Below are 10 crystals of three elements with their elastic constant C12 and elastic constant C44. All values are calculated, with PET-OMat-S in UPET.

| crystal | C12 (GPa) | C44 (GPa) |
|---|---|---|
| CrCuS2 (P-3m1) | 57.68 | 2.15 |
| Cd5Te4Se (R3m) | 26.88 | 11.70 |
| Si3GePb2 (P-6m2) | 33.61 | 13.09 |
| CaYMg4 (P-6m2) | 25.70 | 17.04 |
| NbVO4 (P-42_1m) | 173.11 | 59.36 |
| Co2NiCu (P3m1) | 133.48 | 61.26 |
| TaVFe2 (P4/mmm) | 101.08 | 71.30 |
| Mn3Al2Co3 (P-4m2) | 114.72 | 96.20 |
| CoNiPt2 (I-4m2) | 157.52 | 100.19 |
| TaW2N3 (P-6m2) | 189.53 | 107.15 |

In this table the highest elastic constant C44 belongs to TaW2N3, with 107.15 GPa, and the lowest elastic constant C44 to CrCuS2, with 2.15 GPa. In most pairs of crystals, the one with the higher elastic constant C44 also has the higher elastic constant C12. One deviation concerns CaYMg4 and CrCuS2: with 17.04 GPa against 2.15 GPa, CaYMg4 has the higher elastic constant C44, yet its elastic constant C12, 25.70 GPa, is lower than the 57.68 GPa of CrCuS2. Mn3Al2Co3 and NbVO4 also go against the tendency: Mn3Al2Co3 has the higher elastic constant C44 (96.20 GPa against 59.36 GPa), yet its elastic constant C12 is lower than that of NbVO4 (114.72 GPa against 173.11 GPa). Separating out the 3 crystals that contain cobalt gives a mean elastic constant C44 of 85.88 GPa for them and 40.26 GPa for the rest.